This table covers 16 point defects in crystals that contain aluminium. It gives their change in volume per atom and distance to the site's neighbours, calculated with PBEsol. The program was Quantum ESPRESSO.

| crystal | crystal structure | defect | change in volume (%) | mean distance to neighbours (Å) |
|---|---|---|---|---|
| ScAl2InO6 | R3 | 25% Si | -1.5 | 1.8168 |
| Y2Sc2AlN5 | R3m | Hf-doped, cell of 30 atoms | -1.5 | 2.2227 |
| Al6O | R-3m | 25% Cl | -1.0 | 2.7412 |
| Al2Rh | antifluorite | Si-doped, cell of 24 atoms | -0.8 | 2.4245 |
| Ti4Al3Mo | Cm | 6.25% Nb, −3% biaxial strain in the (100) plane | -0.1 | 2.9209 |
| Al2PN | P3m1 | Si-doped, −2% biaxial strain in the (0001) plane, cell of 36 atoms | 0.0 | 1.8037 |
| Al3Ga2InN6 | P3m1 | Fe-doped, cell of 36 atoms | 0.1 | 1.9598 |
| AlIn3N4 | R3m | O-doped, cell of 32 atoms | 0.6 | 2.1854 |
| AlGaSbP | P3m1 | 25% Hg | 0.7 | 2.6517 |
| AlGa2AsP2 | P3m1 | Mg-doped, cell of 24 atoms | 1.0 | 2.5210 |
| AlGa2InAs2N2 | Pmm2 | 12.5% Hg | 1.7 | 2.3660 |
| Sc3Al2N5 | Immm | 20% C | 2.5 | 2.1802 |
| V2AlC | P6_3/mmc | 12.5% Cl | 2.6 | 2.1483 |
| GaAlN2 | P3m1 | 25% O | 3.4 | 1.9783 |
| Y2Sc3Al2N7 | R3m | 14.3% Si | 9.0 | 2.8238 |
| MgAl2C2 | P-3m1 | 25% P | 13.7 | 2.3973 |

Ti4Al3Mo with 6.25% Nb has the largest distance to the site's neighbours in the table, 2.9209 Å. Si-doped Al2PN has the smallest distance to the site's neighbours, 1.8037 Å. There is no clear link between the change in volume per atom and the distance to the site's neighbours in these data. Crystals that contain indium: 4 entries, mean distance to the site's neighbours 2.0820 Å. All others: mean distance to the site's neighbours 2.4011 Å.